## Computed values for crystals of three elements: mean nearest-neighbour distance and formation energy

This table gives calculated values of the mean nearest-neighbour distance and formation energy for 6 crystals of three elements. The calculations were carried out with MACE-MPA-0 in MACE. The mean atomic mass is derived from the composition given by the formula, not from any calculation.

```
crystal              mean nearest-neighbour distance (Å)  mean atomic mass (u)  formation energy (eV/atom)
AlGa3Sb4 (R3m)                                      2.68                  90.4                       -0.16
Zr4Al3C6 (P6_3/mmc)                                 2.18                  39.8                       -0.64
BeCdO2 (Pmn2_1)                                     1.82                  38.4                       -1.86
Mg3ZnO4 (Pmmm)                                      2.13                  25.3                       -2.49
Mg3ZnO4 (P-6m2)                                     2.02                  25.3                       -2.47
SiCO4 (P1)                                          1.46                  17.3                       -1.92
```

Crystals with a higher mean atomic mass tend to have a larger mean nearest-neighbour distance as well, although the relation is not strict. Not every pair follows this rule. With 38.4 u against 25.3 u, BeCdO2 has a higher mean atomic mass than Mg3ZnO4 (Pmmm), but its mean nearest-neighbour distance is smaller: 1.82 Å compared with 2.13 Å. Of all the entries, SiCO4 shows the smallest mean nearest-neighbour distance and AlGa3Sb4 the largest, with values of 1.46 Å and 2.68 Å respectively.